The substitution energy and maximum gap near the Fermi level of 9 point defects in crystals that contain gallium, calculated at the PBE level with ABINIT, are listed in the table.

```
crystal      crystal structure                      defect  substitution energy (eV)  max. gap near the Fermi level (eV)
AlGa2N3                   P3m1  Si-doped, cell of 24 atoms                      0.31                                 2.2
Al2Ga2SiO8                C2/m  Ge-doped, cell of 26 atoms                      2.77                                 2.4
Ga2InN3                     R3  Cd-doped, cell of 24 atoms                      2.10                                 0.7
Al3Ga2InN6                  Cm  Pb-doped, cell of 24 atoms                      4.42                                 0.9
AlGa3O6                     Cm   S-doped, cell of 30 atoms                      4.09                                 1.5
GaP                zinc blende  Zn-doped, cell of 32 atoms                      0.84                                 1.5
Al2Ga3As2P3                 Cm   S-doped, cell of 30 atoms                      0.24                                 1.5
AlGaAg2O4                P-3m1  Sc-doped, cell of 32 atoms                     -1.01                                 1.0
Sc2AlGaO6                   R3  Zr-doped, cell of 40 atoms                      2.44                                 4.2
```

Among the crystals listed, Pb-doped Al3Ga2InN6 exhibits the highest substitution energy, at 4.42 eV, while Sc-doped AlGaAg2O4 exhibits the lowest, at -1.01 eV. The substitution energy and the maximum gap near the Fermi level of the listed crystals do not appear to be correlated in any clear way. The defect energies are calculated for neutral defects, with atoms exchanged with the pure elements.